Survey of lattice parameter a and elastic constant C13 across crystals of space group P-3m1 that contain nitrogen

For 7 crystals of space group P-3m1 that contain nitrogen, the lattice parameter a and elastic constant C13 were calculated with PBEsol using VASP, and the results are collected in the table below.

```
crystal     a (Å)  C13 (GPa)
ZrNb2MoN4  2.9274        186
Sc5InN6    3.1921        101
ScIn2N3    3.2629        100
GaIn2N3    3.1891         97
Li2ZrN2    3.2603         59
SrCa2N2    3.9428         53
Li6I3N     3.9734         15
```

The lattice parameter a ranges from 2.9274 Å for ZrNb2MoN4 up to 3.9734 Å for Li6I3N. As a rule, though not without exceptions, the crystals with a larger lattice parameter a are those with a lower elastic constant C13. An exception is Sc5InN6 compared with GaIn2N3: although the lattice parameter a of Sc5InN6 is larger (3.1921 Å against 3.1891 Å), its elastic constant C13 is higher (101 GPa against 97 GPa).